### Volume per atom and elastic constant C12 of crystals of two elements

VASP 6.6.1 was used with rSCAN for all entries. The table holds volume per atom and elastic constant C12. It covers 13 crystals of two elements.

```
crystal             volume per atom (Å³)  C12 (GPa)
InN (wurtzite)                    15.582      114.9
HfRu (CsCl type)                  16.731      110.8
TaGe (zinc blende)                24.695       89.2
HfN (rock salt)                   11.444      121.5
GaAs (zinc blende)                22.709       50.8
BaO (rock salt)                   21.198       48.5
SiGe (zinc blende)                21.421       52.9
SnO2 (rutile)                     12.032      182.8
GaSb (zinc blende)                28.864       34.6
InAs (zinc blende)                28.516       42.1
MgO (rock salt)                    9.175       96.8
AlN (wurtzite)                    10.342      140.9
TiPt3 (Cu3Au type)                15.099      204.0
```

Among these crystals, TiPt3 has the highest elastic constant C12. GaSb has the lowest one. The elastic constant C12 tends to go against the volume per atom. Crystals whose volume per atom is larger mostly have an elastic constant C12 that is lower.

An exception is TiPt3 compared with MgO. Its volume per atom is larger: 15.099 Å³ versus 9.175 Å³. Its elastic constant C12 is higher: 204.0 GPa versus 96.8 GPa. A further exception follows. For TaGe, the volume per atom is 24.695 Å³. For BaO, it is 21.198 Å³. So TaGe has the larger volume per atom. But the elastic constant C12 of TaGe is higher, at 89.2 GPa against 48.5 GPa for BaO. Consider the crystals that have the zinc-blende structure. There are 5 of them. On average their elastic constant C12 is 53.9 GPa, against 127.5 GPa for the others.